### Crystals of space group Immm that contain gallium: formation energy, lattice parameter a and density

The table lists the formation energy, lattice parameter a and density of 8 crystals of space group Immm that contain gallium, calculated with PET-MAD-S 1.6 in UPET. Unlike the other columns, the mean atomic mass was not calculated but taken from the formula.

<table>
<tr><th>crystal</th><th>formation energy (eV/atom)</th><th>a (Å)</th><th>mean atomic mass (u)</th><th>density (g/cm³)</th></tr>
<tr><td>Ga2InN3</td><td>-0.05</td><td>3.07</td><td>49</td><td>7.8</td></tr>
<tr><td>GaIn2Te3</td><td>-0.34</td><td>4.33</td><td>114</td><td>6.6</td></tr>
<tr><td>Y2Ga3N5</td><td>-0.78</td><td>3.16</td><td>46</td><td>6.5</td></tr>
<tr><td>GaIn2Te2Se</td><td>-0.38</td><td>4.21</td><td>106</td><td>6.5</td></tr>
<tr><td>Sc2Ga2InN5</td><td>-0.90</td><td>3.12</td><td>41</td><td>6.3</td></tr>
<tr><td>GaIn2Se3</td><td>-0.49</td><td>4.06</td><td>89</td><td>6.2</td></tr>
<tr><td>GaIn2S3</td><td>-0.53</td><td>3.89</td><td>66</td><td>5.2</td></tr>
<tr><td>Al2Ga</td><td>0.05</td><td>2.86</td><td>41</td><td>4.2</td></tr>
</table>

On the whole, the mean atomic mass and the lattice parameter a rise together, with a higher mean atomic mass mostly matching a larger lattice parameter a. A departure from this pattern appears for Ga2InN3 and Y2Ga3N5. The mean atomic mass is higher for Ga2InN3 (49 u) than for Y2Ga3N5 (46 u), yet the lattice parameter a is smaller for Ga2InN3 (3.07 Å) than for Y2Ga3N5 (3.16 Å).

The largest lattice parameter a in the table belongs to GaIn2Te3, at 4.33 Å, and the smallest lattice parameter a to Al2Ga, at 2.86 Å. The series GaIn2S3 3.89 Å, GaIn2Se3 4.06 Å, GaIn2Te3 4.33 Å replaces one element by the next one down its group. The lattice parameter a rises with each replacement. For the 3 crystals that contain nitrogen, the mean lattice parameter a is 3.12 Å. The remaining crystals average 3.87 Å.